Using CP2K at the LDA level, we obtained the density of states near the Fermi level and work function of 15 films that contain aluminium, as listed below.

| crystal | crystal structure | film | DOS within 0.2 eV of the Fermi level (states/eV per atom) | work function (eV) |
|---|---|---|---|---|
| Al3B2N5(001) | – | 10 Å, B at the surface | 0.101 | 7.399 |
| LaAl2Ge2(11-20) | P-3m1 | 6.4 Å | 0.322 | 3.812 |
| Al2CuAg(110) | P4mm | 6.0 Å | 0.386 | 4.580 |
| Al2Ni3Si(110) | – | 12 Å, Si at the surface | 0.402 | 5.088 |
| Al2In3(0001) | – | 14 Å, Al at the surface | 0.429 | 4.271 |
| Al2GaAs3(001) | Immm | 22.4 Å | 0.455 | 4.674 |
| Al3Ni(010) | C2/m | 6.9 Å | 0.464 | 4.273 |
| Al3CoCu(11-20) | P3m1 | 6.1 Å | 0.528 | 4.797 |
| ZrAlC2(110) | P4/mmm | 9.1 Å | 0.594 | 4.478 |
| Zr5Al6Ga9(100) | – | 10 Å, Al at the surface | 0.613 | 4.435 |
| La2Al6NiCu(100) | – | 8 Å, Ni at the surface | 0.676 | 3.974 |
| AlCo(110) | CsCl type | 8.0 Å | 0.690 | 5.022 |
| Ti5Al2Si3(010) | – | 9 Å, Al at the surface | 0.819 | 4.300 |
| Ti2AlMo(110) | Heusler | 11.1 Å | 0.938 | 4.674 |
| YAl(110) | CsCl type | 7.6 Å | 1.116 | 3.988 |

At 1.116 states/eV per atom, the density of states near the Fermi level of YAl(110) is the highest in the table. That of Al3B2N5(001), 0.101 states/eV per atom, is the lowest. In the present data, work function and density of states near the Fermi level vary largely independently of each other. The work function hardly distinguishes La2Al6NiCu(100) (3.974 eV) from YAl(110) (3.988 eV), but the density of states near the Fermi level does, at 0.676 states/eV per atom and 1.116 states/eV per atom.